### Calculated outward shift of the neighbours, defect formation energy and maximum shift of a host atom of point defects in crystals that contain selenium

Calculated values of outward shift of the neighbours, defect formation energy and maximum shift of a host atom are given below for 10 point defects in crystals that contain selenium. All were obtained with r2SCAN+D3(BJ) in VASP.

```
crystal     crystal structure                                                      defect  mean outward shift of neighbours (Å)  defect formation energy (eV)  max. shift of a host atom (Å)
TiMoSeS3                 P3m1                         Se-on-Mo antisite, cell of 24 atoms                                  0.10                           5.8                           0.14
Ta2Mo2Se7S               P3m1                  Mo vacancy (site 2 of 2), cell of 35 atoms                                  0.06                           5.7                           0.09
W3MoSe7S                 P3m1                   W vacancy (site 2 of 3), cell of 35 atoms                                  0.00                           5.1                           0.03
Zr2HfSe3S3               P3m1                   S vacancy (site 1 of 3), cell of 35 atoms                                  0.08                           4.8                           0.08
ZrHfSeS3                 P3m1                   S vacancy (site 2 of 3), cell of 23 atoms                                  0.08                           4.7                           0.08
ZrHf3SeS7                  Cm                   S vacancy (site 7 of 7), cell of 23 atoms                                  0.07                           4.6                           0.10
WSeS                    P-6m2                   S vacancy (site 1 of 2), cell of 47 atoms                                 -0.05                           3.7                           0.05
W2TeSe2S                 P3m1         W vacancy (next to 3 Se and 3 Te), cell of 23 atoms                                  0.00                           3.2                           0.36
NbMo3Se4S4                 Pm  Nb-on-Mo antisite (next to 3 S and 3 Se), cell of 24 atoms                                  0.03                          -0.6                           0.08
Hf2TeSe2S                P3m1                          S-on-Te antisite, cell of 24 atoms                                 -0.08                          -1.3                           0.08
```

For the Se-on-Mo antisite in TiMoSeS3, an outward shift of the neighbours of 0.10 Å is obtained, the largest in the table. The smallest, -0.08 Å, is obtained for the S-on-Te antisite in Hf2TeSe2S. A general tendency is seen: as the outward shift of the neighbours becomes larger, the defect formation energy mostly becomes higher too. An exception is seen for the S vacancy in ZrHf3SeS7 and the W vacancy in W3MoSe7S: the S vacancy in ZrHf3SeS7 has the larger outward shift of the neighbours of the two (0.07 Å against 0.00 Å), yet its defect formation energy is lower (4.6 eV against 5.1 eV). A further exception is found for the S vacancy in ZrHfSeS3 and the Mo vacancy in Ta2Mo2Se7S: the S vacancy in ZrHfSeS3 has the larger outward shift of the neighbours (0.08 Å against 0.06 Å), yet its defect formation energy is lower (4.7 eV against 5.7 eV). If the table is divided, the 3 crystals that contain zirconium give a mean outward shift of the neighbours of 0.08 Å, and the others give 0.01 Å.

Defect energies are given for neutral defects, with atoms exchanged with the pure elements.